### Results for crystals that contain titanium: band gaps

Using VASP 6.6.1, the band gaps of 6 crystals that contain titanium were calculated with RPBE. The results are tabulated below. The crystal structures had been relaxed beforehand with PBEsol. The mean atomic mass was obtained from the formula, not from the calculations.

```
crystal           band gap (eV)  mean atomic mass (u)
NaTiCuN2 (P-4m2)            1.2                 32.48
KTiCuN2 (P-4m2)             1.2                 35.70
RbTiCuN2 (P-4m2)            1.0                 44.98
HfTi3 (Imm2)                0.0                 80.52
CsTiCuN2 (P-4m2)            0.6                 54.47
TiTaC2 (R-3m)               0.0                 63.21
```

In general, the band gap is smaller where the mean atomic mass is higher.

With RPBE, band gaps are usually obtained smaller than measured.